# Mean nearest-neighbour distance and density of states near the Fermi level across a set of single layers that contain selenium

Below are the mean nearest-neighbour distance and density of states near the Fermi level of 11 single layers that contain selenium. All values were calculated with PBEsol using Quantum ESPRESSO.

| crystal | mean nearest-neighbour distance (Å) | DOS within 0.2 eV of the Fermi level (states/eV per atom) |
|---|---|---|
| Pd2TeSe | 2.51 | 0.72 |
| GaAgTeSe | 2.53 | 0.64 |
| PtWTe2Se2 | 2.54 | 0.45 |
| TaPtTe2Se2 | 2.58 | 0.55 |
| Ru3Se4 | 2.43 | 0.75 |
| VMoTe2Se2 | 2.56 | 0.48 |
| VSnSe4 | 2.52 | 0.45 |
| VMoTeSe3 | 2.51 | 0.69 |
| SrHfSe6 | 2.77 | 0.32 |
| Ni2TeSe | 2.34 | 0.94 |
| NbMoTe2Se2 | 2.62 | 0.45 |

At the top end of the density of states near the Fermi level column is Ni2TeSe (0.94 states/eV per atom), and at the bottom end is SrHfSe6 (0.32 states/eV per atom). Where the mean nearest-neighbour distance is larger, the density of states near the Fermi level is usually lower. TaPtTe2Se2 and VSnSe4 go against this. The mean nearest-neighbour distance of TaPtTe2Se2 is larger (2.58 Å versus 2.52 Å), but its density of states near the Fermi level, 0.55 states/eV per atom, is higher than the 0.45 states/eV per atom of VSnSe4. Compare Pd2TeSe and VSnSe4. Their mean nearest-neighbour distance values, 2.51 Å and 2.52 Å, are nearly equal, whereas their density of states near the Fermi level values, 0.72 states/eV per atom and 0.45 states/eV per atom, are clearly apart.